Crystals of space group P-62m: volume per atom, c-axis Drude plasma energy and bulk modulus

The table lists volume per atom, c-axis Drude plasma energy and bulk modulus for 10 crystals of space group P-62m, calculated with PBEsol in VASP 6.6.1.

\begin{tabular}{lrrr}
\hline
crystal & volume per atom (Å³) & c-axis Drude plasma energy (eV) & bulk modulus (GPa) \\
\hline
NaLi5 & 22.8 & 6.015 & 12.3 \\
Mg5Cd & 21.6 & 7.206 & 41.6 \\
MgCd5 & 20.7 & 7.613 & 56.7 \\
InAg5 & 17.3 & 8.613 & 109.4 \\
AlAu5 & 16.6 & 8.535 & 166.9 \\
InPd5 & 15.3 & 4.049 & 183.3 \\
Pd5Mo & 14.5 & 3.081 & 230.3 \\
Pt5Mo & 15.0 & 3.019 & 298.2 \\
Rh5Mo & 13.7 & 6.364 & 302.2 \\
NiRu2 & 12.4 & 5.301 & 307.8 \\
\hline
\end{tabular}

The highest bulk modulus in the table belongs to NiRu2 (307.8 GPa), the lowest to NaLi5 (12.3 GPa). There is a general tendency for a higher bulk modulus to go with a smaller volume per atom. The tendency does not hold for Pt5Mo and Pd5Mo. Although the bulk modulus of Pt5Mo is higher (298.2 GPa compared with 230.3 GPa), its volume per atom of 15.0 Å³ is larger than the 14.5 Å³ of Pd5Mo. Of the crystals in the table, 3 contain molybdenum. Their mean bulk modulus is 276.9 GPa, against 125.4 GPa for the others.